Table: work function, density of states near the Fermi level and surface energy for films with (111) faces

Below are 11 films with (111) faces with their work function, density of states near the Fermi level and surface energy, each calculated in VASP 6.6.1 using PBEsol.

\begin{tabular}{lrrrrr}
\hline
crystal & crystal structure & film & work function (eV) & DOS within 0.2 eV of the Fermi level (states/eV per atom) & surface energy (J/m²) \\
\hline
Mo(111) & bcc & 5.4 Å & 4.1 & 1.26 & 3.411 \\
Nb(111) & bcc & 12.3 Å & 3.9 & 1.11 & 2.592 \\
TiNi3(111) & Cu3Au type & 6.2 Å & 4.9 & 0.95 & 2.466 \\
ScIr3(111) & Cu3Au type & 9.0 Å & 4.7 & 1.01 & 2.321 \\
Fe3Pt(111) & Cu3Au type & 10.6 Å & 5.0 & 1.24 & 2.257 \\
Ru2P(111) & antifluorite & 6.3 Å & 4.7 & 1.43 & 2.077 \\
Pt(111) & fcc & 15.9 Å & 5.8 & 1.88 & 1.884 \\
GdPd3(111) & Cu3Au type & 7.1 Å & 4.1 & 0.44 & 1.523 \\
LaPd3(111) & Cu3Au type & 7.2 Å & 3.7 & 0.46 & 1.330 \\
Au(111) & bcc & 5.6 Å & 5.4 & 0.22 & 0.972 \\
La3Mg(111) & Cu3Au type & 8.7 Å & 3.1 & 1.34 & 0.837 \\
\hline
\end{tabular}

The table shows no consistent connection between surface energy and density of states near the Fermi level. The density of states near the Fermi level is highest for Pt(111), at 1.88 states/eV per atom, and lowest for Au(111), at 0.22 states/eV per atom.